# Table of crystals of three elements with their band gaps

I calculated the band gaps for 8 crystals of three elements with revTPSS, using VASP, and put the results in the table below. The crystal structures were relaxed beforehand with a different method, r2SCAN. The mean atomic mass isn't a calculated result. It follows directly from the formula.

| crystal | mean atomic mass (u) | band gap (eV) |
|---|---|---|
| CoPt3Si4 (Pm) | 95 | 0.000 |
| Co2NiPt (Pmmm) | 93 | 0.000 |
| LiIn2Ag (P4/mmm) | 86 | 0.000 |
| In2CdS4 (spinel) | 67 | 1.401 |
| Mg10TlCd (C2) | 47 | 0.000 |
| TiRuO3 (R-3) | 39 | 0.288 |
| AgNO3 (R3m) | 34 | 1.685 |
| Ti2N2O (Cc) | 28 | 1.466 |

Going up in mean atomic mass, the band gap mostly goes down: a higher mean atomic mass tends to come with a smaller band gap. A case that breaks the pattern is In2CdS4. Its mean atomic mass is higher than that of Mg10TlCd (67 u vs. 47 u), and still its band gap is larger, 1.401 eV against 0.000 eV for Mg10TlCd. For the 3 crystals that contain oxygen, the mean band gap is 1.146 eV. For all the others it is 0.280 eV.